### Computed formation energy, minimum optical phonon frequency and maximum zone-centre phonon frequency without LO shift for crystals that contain niobium

Calculated with PET-OMAD-S in UPET, the formation energy, minimum optical phonon frequency and maximum zone-centre phonon frequency without LO shift of 14 crystals that contain niobium are summarized in the following table.

| crystal | structure | formation energy (eV/atom) | min. optical phonon at Γ (cm⁻¹) | max. phonon at Γ, no LO shift (cm⁻¹) |
|---|---|---|---|---|
| Ti5Nb | Pmm2 | 0.0154 | -91 | 218 |
| Ti2NbAl10W3 | P4mm | -0.2052 | 61 | 360 |
| TaNb2WB4 | R3m | -0.5136 | 107 | 680 |
| Ta2NbV2C5 | Imm2 | -0.5760 | 88 | 672 |
| Ti2Nb4C3 | P-3m1 | -0.6059 | 45 | 643 |
| TaNb4C5 | R-3m | -0.6409 | 83 | 668 |
| TaNbS5 | Pm | -0.6827 | -86 | 415 |
| Hf4Ta5NbSi6 | P3 | -0.6871 | 58 | 408 |
| TiTaNb2C4 | I-4m2 | -0.7588 | 141 | 650 |
| Ta2Nb2AsP3 | C2 | -0.9589 | 105 | 392 |
| HfNb5C3N3 | Cm | -1.0417 | 116 | 679 |
| TaNbP2 | Pc | -1.0668 | 122 | 397 |
| TaNb2P3 | Cc | -1.0785 | 115 | 395 |
| ZrNbCN | P3m1 | -1.1953 | 177 | 702 |

There is a clear tendency for the minimum optical phonon frequency to be lower in crystals whose formation energy is higher. Exceptions do occur. TaNb2WB4 has a higher formation energy than Hf4Ta5NbSi6 (-0.5136 eV/atom against -0.6871 eV/atom), yet its minimum optical phonon frequency is higher (107 cm⁻¹ against 58 cm⁻¹). TaNbS5 and Hf4Ta5NbSi6 have nearly the same formation energy (-0.6827 eV/atom and -0.6871 eV/atom) but clearly different minimum optical phonon frequencies (-86 cm⁻¹ and 58 cm⁻¹).

Imaginary frequencies appear in the table as negative values. Their presence shows that the structure is dynamically unstable in the form considered.